**Mean nearest-neighbour distance, band gap, electron affinity and surface energy of films that contain indium**

Here you find 6 films that contain indium with their mean nearest-neighbour distance, band gap, electron affinity and surface energy, all calculated with PBEsol using VASP.

```
crystal          crystal structure   film  mean nearest-neighbour distance (Å)  band gap (eV)  electron affinity (eV)  surface energy (J/m²)
AlIn2SbP2(100)                Imm2  8.4 Å                               2.4926            0.9                   4.032                  0.585
GaInAsP(11-20)                 R3m  8.1 Å                               2.4287            1.2                   3.968                  0.546
In5As4P(100)                 I-4m2  4.3 Å                               2.5617            1.5                   3.651                  0.477
ScInN2(11-20)                 P3m1  3.5 Å                               2.0194            1.6                   2.974                  1.414
MgGaInO4(11-20)                R3m  6.7 Å                               1.9490            1.8                   4.321                  1.213
MgAlInO4(11-20)                R3m  8.2 Å                               1.9140            1.9                   3.872                  1.308
```

The largest band gap in the table belongs to MgAlInO4(11-20) (1.9 eV), the smallest to AlIn2SbP2(100) (0.9 eV). Crystals with a larger band gap mostly have a smaller mean nearest-neighbour distance. Compare In5As4P(100) with AlIn2SbP2(100): with band gap values of 1.5 eV and 0.9 eV, the band gap of In5As4P(100) is larger. Its mean nearest-neighbour distance, however, is larger, at 2.5617 Å against 2.4926 Å. Among the 3 crystals that contain phosphorus, the band gap averages 1.2 eV. The remaining crystals average 1.8 eV.